The rows hold 10 crystals of space group P3m1 that contain sulfur. Their band gaps are calculated values, obtained with vdW-DF in SIESTA. All crystal structures had been relaxed with PBE+D3(BJ) before these calculations. Unlike the other values, mean atomic mass is taken directly from the formula.

| crystal | mean atomic mass (u) | band gap (eV) |
|---|---|---|
| V3ReSe2S6 | 57.4 | 0.000 |
| ReMo3Se2S6 | 68.7 | 0.000 |
| Mo4TeSe4S3 | 77.0 | 0.000 |
| ReW3Se2S6 | 90.7 | 0.000 |
| ReSn3Se2S6 | 74.4 | 0.000 |
| WMo3Se4S4 | 76.3 | 0.554 |
| Ga2In2Se3S | 79.8 | 0.662 |
| WMo3Se5S3 | 80.2 | 0.721 |
| Ga3InSe3S | 74.1 | 0.823 |
| Ga4Se3S | 68.5 | 1.033 |

Averaged over the 3 crystals that contain gallium, the band gap is 0.839 eV. Over all other crystals it is 0.182 eV. Here the band gap of a crystal does not help to predict its mean atomic mass.